The table lists density and volume per atom for 15 crystals of three elements, calculated with PBEsol in ABINIT. The mean atomic mass needs no calculation, since the formula already fixes it.

```json
[
  {"crystal": "BaFeO3", "structure": "cubic perovskite", "density (g/cm³)": 6.7, "volume per atom (Å³)": 11.9, "mean atomic mass (u)": 48.23},
  {"crystal": "Zr2CN", "structure": "R-3m", "density (g/cm³)": 7.0, "volume per atom (Å³)": 12.3, "mean atomic mass (u)": 52.12},
  {"crystal": "CsPbBr3", "structure": "cubic perovskite", "density (g/cm³)": 4.8, "volume per atom (Å³)": 40.5, "mean atomic mass (u)": 115.96},
  {"crystal": "PtTeSe", "structure": "P3m1", "density (g/cm³)": 10.1, "volume per atom (Å³)": 22.1, "mean atomic mass (u)": 133.88},
  {"crystal": "GaInP2", "structure": "R3m", "density (g/cm³)": 4.5, "volume per atom (Å³)": 22.8, "mean atomic mass (u)": 61.62},
  {"crystal": "TiSeS", "structure": "P3m1", "density (g/cm³)": 4.5, "volume per atom (Å³)": 19.7, "mean atomic mass (u)": 52.97},
  {"crystal": "TiTeSe", "structure": "P3m1", "density (g/cm³)": 6.0, "volume per atom (Å³)": 23.7, "mean atomic mass (u)": 84.81},
  {"crystal": "ZrTiN2", "structure": "P4/mmm", "density (g/cm³)": 6.5, "volume per atom (Å³)": 10.7, "mean atomic mass (u)": 41.78},
  {"crystal": "BiTeBr", "structure": "P3m1", "density (g/cm³)": 6.7, "volume per atom (Å³)": 34.4, "mean atomic mass (u)": 138.83},
  {"crystal": "Cd2SeS", "structure": "P3m1", "density (g/cm³)": 5.3, "volume per atom (Å³)": 26.4, "mean atomic mass (u)": 83.96},
  {"crystal": "NaTiO2", "structure": "R-3m", "density (g/cm³)": 4.1, "volume per atom (Å³)": 10.5, "mean atomic mass (u)": 25.71},
  {"crystal": "PdTeSe", "structure": "P3m1", "density (g/cm³)": 8.1, "volume per atom (Å³)": 21.5, "mean atomic mass (u)": 104.33},
  {"crystal": "BaTiO3", "structure": "P4mm", "density (g/cm³)": 6.1, "volume per atom (Å³)": 12.7, "mean atomic mass (u)": 46.64},
  {"crystal": "Nb2AsC", "structure": "P6_3/mmc", "density (g/cm³)": 8.1, "volume per atom (Å³)": 14.1, "mean atomic mass (u)": 68.19},
  {"crystal": "TaSeS", "structure": "P3m1", "density (g/cm³)": 7.9, "volume per atom (Å³)": 20.5, "mean atomic mass (u)": 97.33}
]
```

In most pairs, the crystal with the larger volume per atom also has the higher mean atomic mass. An exception appears with GaInP2 (volume per atom 22.8 Å³, mean atomic mass 61.62 u) and TaSeS (volume per atom 20.5 Å³, mean atomic mass 97.33 u): the crystal with the larger volume per atom, GaInP2, has the lower mean atomic mass. Of the crystals in the table, 3 contain oxygen. Their mean volume per atom is 11.7 Å³, and that of the others is 22.4 Å³. The volume per atom ranges from 10.5 Å³ for NaTiO2 up to 40.5 Å³ for CsPbBr3.